Sheets that contain sulfur and their calculated layer spacing and energy above the bulk

The following table gives calculated values of layer spacing and energy above the bulk for 8 sheets that contain sulfur. The calculations were carried out in the chgnet package at the CHGNet 0.3.0+D3(BJ) level.

```
crystal  layer spacing (Å)  energy above the bulk (J/m²)
PtS2                4.7446                          0.66
SnS2                5.7862                          0.37
SnSeS               5.8163                          0.41
GeSeS               5.9415                          0.42
ZrHfS4              5.9438                          0.37
SiSeS               5.9657                          0.40
GaInS2              7.9354                          0.37
ZrS3                8.6818                          0.45
```

Sorting the crystals by energy above the bulk does not bring their layer spacing into any recognizable order.